Crystals that contain gallium: density, elastic constant C12, elastic constant C44 and longitudinal speed of sound

Below are 8 crystals that contain gallium. The density, elastic constant C12, elastic constant C44 and longitudinal speed of sound in the table come from PET-OMat-S calculations run in UPET.

```
crystal           density (g/cm³)  C12 (GPa)  C44 (GPa)  longitudinal speed of sound (km/s)
GaTlTe2 (I4/mcm)            6.763      13.18         10                                2.25
Ga2SiSe (I-42d)             4.266      40.68         44                                4.87
ScGaB2O6 (R-3)              4.020     131.85         77                                8.54
GaAuTe2 (R3m)               6.792      44.85         12                                2.90
Sc3GaC (Pm-3m)              3.989      38.21         78                                7.23
Ga2S3 (R-3c)                4.169      74.86         12                                5.21
TiGa12 (Im-3)               6.263      49.86         12                                3.36
LaGa3Rh (I4mm)              7.411      45.37         28                                3.83
```

There is a tendency for the longitudinal speed of sound to be higher where the elastic constant C44 is higher. LaGa3Rh has a higher elastic constant C44 than Ga2S3 (28 GPa vs. 12 GPa), yet the longitudinal speed of sound of LaGa3Rh is lower: 3.83 km/s vs. 5.21 km/s. ScGaB2O6 has the highest longitudinal speed of sound in the table at 8.54 km/s, and GaTlTe2 the lowest longitudinal speed of sound at 2.25 km/s.